Ionisation energy, minimum direct gap and electron affinity computed for films with (100) faces

Below you will find 10 films with (100) faces, each with its ionisation energy, minimum direct gap and electron affinity as calculated in GPAW with PBE.

<table>
<tr><th>crystal</th><th>crystal structure</th><th>film</th><th>ionisation energy (eV)</th><th>minimum direct gap (eV)</th><th>electron affinity (eV)</th></tr>
<tr><td>MgTiO3(100)</td><td>C2/m</td><td>19.0 Å</td><td>7.565</td><td>3.578</td><td>4.190</td></tr>
<tr><td>SnSiO4(100)</td><td>P-42_1m</td><td>4.5 Å</td><td>7.909</td><td>2.540</td><td>5.369</td></tr>
<tr><td>KLi2PS4(100)</td><td>I-42m</td><td>13.0 Å</td><td>5.824</td><td>2.463</td><td>3.360</td></tr>
<tr><td>Pb2SeS(100)</td><td>Pmmn</td><td>4.3 Å</td><td>4.825</td><td>1.829</td><td>3.173</td></tr>
<tr><td>B3AsN2(100)</td><td>Imm2</td><td>7.1 Å</td><td>5.641</td><td>1.534</td><td>4.248</td></tr>
<tr><td>Cd2HgTe2Se(100)</td><td>I-4m2</td><td>4.6 Å</td><td>5.281</td><td>1.503</td><td>3.778</td></tr>
<tr><td>Ge3Sn(100)</td><td>Pmn2_1</td><td>8.4 Å, H-capped</td><td>4.742</td><td>1.179</td><td>3.563</td></tr>
<tr><td>SiSn(100)</td><td>Pmma</td><td>8.4 Å, H-capped</td><td>4.585</td><td>1.157</td><td>3.521</td></tr>
<tr><td>AlIn2As3(100)</td><td>I-4m2</td><td>8.5 Å</td><td>4.990</td><td>1.002</td><td>3.987</td></tr>
<tr><td>AlGaInAs3(100)</td><td>Imm2</td><td>6.2 Å</td><td>4.998</td><td>0.801</td><td>4.701</td></tr>
</table>

- Of the crystals in the table, MgTiO3(100) has the largest minimum direct gap (3.578 eV) and AlGaInAs3(100) the smallest minimum direct gap (0.801 eV).
- As a rough guide, the crystals whose minimum direct gap is larger are mostly also the ones whose ionisation energy is higher.
- An example that does not fit is Ge3Sn(100), whose minimum direct gap of 1.179 eV is larger than the 0.801 eV of AlGaInAs3(100), while its ionisation energy, at 4.742 eV, is lower than the 4.998 eV of AlGaInAs3(100).
- Among the 3 crystals that contain arsenic, the minimum direct gap averages 1.112 eV, while the other crystals average 2.036 eV.